Computed Poisson's ratio, shear modulus, transverse speed of sound and mean nearest-neighbour distance of crystals of space group Immm that contain selenium

The data set covers 6 crystals of space group Immm that contain selenium. For each crystal it gives Poisson's ratio, shear modulus, transverse speed of sound and mean nearest-neighbour distance, calculated with PBEsol using Quantum ESPRESSO.

```
crystal   Poisson's ratio  shear modulus (GPa)  transverse speed of sound (km/s)  mean nearest-neighbour distance (Å)
Rb6TeSe2             0.30                  6.5                              1.40                                 3.47
Ba5Se4S              0.26                 23.4                              2.17                                 3.24
Hf2SeN2              0.30                 62.2                              2.64                                 2.25
Ca2MgSe3             0.24                 35.2                              2.97                                 2.82
Ca5Se4S              0.23                 36.1                              3.13                                 2.89
Mg5Se4S              0.22                 46.0                              3.41                                 2.67
```

The mean nearest-neighbour distance ranges from 2.25 Å for Hf2SeN2 to 3.47 Å for Rb6TeSe2. Where the shear modulus is higher, the mean nearest-neighbour distance is usually smaller. Compare Ca5Se4S with Ca2MgSe3. The shear modulus of Ca5Se4S, 36.1 GPa, is higher than the 35.2 GPa of Ca2MgSe3. The mean nearest-neighbour distance of Ca5Se4S, 2.89 Å, is larger than the 2.82 Å of Ca2MgSe3. This goes against the tendency.